# Calculated mean nearest-neighbour distance and surface energy for films with (010) faces

Here are mean nearest-neighbour distance and surface energy for 9 films with (010) faces. All values come from r2SCAN calculations run in the unnamed code.

| crystal | crystal structure | film | mean nearest-neighbour distance (Å) | surface energy (J/m²) |
|---|---|---|---|---|
| TiSi(010) | Cmmm | 6.3 Å | 2.6389 | 1.163 |
| Al3Cu(010) | C2/m | 7.0 Å | 2.6124 | 1.068 |
| InCdAgSe3(010) | Cm | 8.5 Å | 2.5742 | 0.323 |
| Ti3CoPd2Ge3(010) | Amm2 | 5.7 Å | 2.5154 | 2.051 |
| La2SeNF(010) | C2/m | 8.1 Å | 2.4084 | 0.839 |
| RuPSe(010) | P2_1/c | 8.9 Å | 2.3221 | 1.260 |
| HfTi2CN2(010) | Imm2 | 6.5 Å | 2.1115 | 1.621 |
| YWO4(010) | Cmmm | 10.3 Å | 1.9937 | 0.734 |
| NbVO5(010) | Cm | 3.7 Å | 1.7360 | 0.577 |

The mean nearest-neighbour distance of TiSi(010) is largest in the table at 2.6389 Å, while that of NbVO5(010) is smallest at 1.7360 Å. Mean nearest-neighbour distance and surface energy look unrelated in this set, at least as far as we can tell from the table.